The table below lists the density and volume per atom of 7 crystals of four elements, all calculated with PBE0 in the unnamed code.

```
crystal	structure	density (g/cm³)	volume per atom (Å³)
ZrTi3Ni4Ge4	P-43m	6.94	15.165
ZrTiNi2Ge2	P-4m2	7.10	15.664
Zr3TiNi4Ge4	P-43m	7.26	16.144
Cu2HgGeS4	I-42m	5.45	20.137
Zn2GePbP4	I-4	5.06	21.922
ZnCdSi2As4	I-4	4.86	22.772
Al2CuAgTe4	I-42m	5.25	29.085
```

Of all the entries, ZnCdSi2As4 shows the lowest density and Zr3TiNi4Ge4 the highest, with values of 4.86 g/cm³ and 7.26 g/cm³ respectively. In general, the density is lower where the volume per atom is larger, with some exceptions. The comparison of Zr3TiNi4Ge4 with ZrTi3Ni4Ge4 runs against this pattern. Although Zr3TiNi4Ge4 has a larger volume per atom (16.144 Å³ versus 15.165 Å³), its density of 7.26 g/cm³ is higher than that of ZrTi3Ni4Ge4 (6.94 g/cm³). Although Zr3TiNi4Ge4 has the larger volume per atom, it is the denser of the two because its atoms are heavier on average, with a mean atomic mass of 70.57 u compared with 63.34 u for ZrTi3Ni4Ge4. The mean density is 7.10 g/cm³ among the 3 crystals that contain zirconium and 5.16 g/cm³ among those that do not.